## Computed volume per atom and density of crystals that contain tantalum

Calculated volume per atom and density for 7 crystals that contain tantalum are given in the table. The calculations used LDA as implemented in VASP.

| crystal | structure | volume per atom (Å³) | density (g/cm³) |
|---|---|---|---|
| ZrHfTa2W2 | Pmma | 18.38 | 15.04 |
| TaNb | R-3m | 17.99 | 12.64 |
| TaRe | Cmmm | 15.71 | 19.40 |
| HfTaPb2O6 | P4/mmm | 13.28 | 10.88 |
| TiTa5Al2C4 | P3m1 | 12.80 | 11.40 |
| Na2TaNbO6 | P4/mmm | 12.05 | 5.73 |
| TaMo3N4 | P-3m1 | 9.88 | 11.03 |

- The volume per atom ranges from 9.88 Å³ for TaMo3N4 to 18.38 Å³ for ZrHfTa2W2.
- Crystals with a larger volume per atom tend to have a higher density as well, although the trend is not strict.
- An exception is ZrHfTa2W2: its volume per atom (18.38 Å³) is larger than that of TaRe (15.71 Å³), yet its density (15.04 g/cm³) is lower than that of TaRe (19.40 g/cm³).
- In terms of per-atom quantities, density is the mean atomic mass divided by the volume per atom. Taking the mass in u and the volume in Å³, the result times 1.6605 is in g/cm³.

As a caveat, the calculations do not demonstrate that all of these crystals can be produced. Some of them have so far been described only on paper.